Crystals of space group F-43m: effective electron mass, maximum zone-centre phonon frequency without LO shift, minimum direct gap and minimum optical phonon frequency

The table below lists the effective electron mass, maximum zone-centre phonon frequency without LO shift, minimum direct gap and minimum optical phonon frequency of 10 crystals of space group F-43m, all calculated with PBEsol in VASP 6.6.1.

| crystal | electron mass (mₑ) | max. phonon at Γ, no LO shift (cm⁻¹) | minimum direct gap (eV) | min. optical phonon at Γ (cm⁻¹) |
|---|---|---|---|---|
| MgZnAl4Te8 | 0.603 | 323.54 | 0.8 | 53.09 |
| CsLiMoSe4 | 3.286 | 359.67 | 1.3 | -40.27 |
| CsNaNiF6 | 3.354 | 634.19 | 1.7 | -81.95 |
| BaCaMgTeO6 | 0.359 | 768.04 | 2.4 | -152.46 |
| BaTeO4 | 0.355 | 802.74 | 2.1 | -197.70 |
| Li6AsClO5 | 0.554 | 811.61 | 3.8 | -103.45 |
| KBaNbSnO6 | 0.372 | 815.14 | 3.2 | 118.43 |
| CsCaHfNbO6 | 0.501 | 833.19 | 2.4 | -150.38 |
| Li5AsO | 0.091 | 862.32 | 0.5 | -165.76 |
| Li5PO | 0.155 | 888.51 | 0.7 | -195.30 |

As a rough rule in this table, the minimum optical phonon frequency is higher for crystals whose effective electron mass is larger, although not every pair follows it. The trend breaks for CsNaNiF6 relative to KBaNbSnO6, where a larger effective electron mass (3.354 mₑ rather than 0.372 mₑ) comes with a minimum optical phonon frequency that is lower, namely -81.95 cm⁻¹ rather than 118.43 cm⁻¹. The same happens with BaTeO4 and Li5AsO, where BaTeO4 has a larger effective electron mass of 0.355 mₑ against 0.091 mₑ for Li5AsO and still ends up with a lower minimum optical phonon frequency, -197.70 cm⁻¹ as opposed to -165.76 cm⁻¹. Taking only the 7 crystals that contain oxygen, the average minimum optical phonon frequency is -120.95 cm⁻¹, compared with -23.04 cm⁻¹ for those that do not.

The phonon frequencies are given with a sign convention in which imaginary values appear as negative numbers. If you see one, the structure is not stable in the form shown.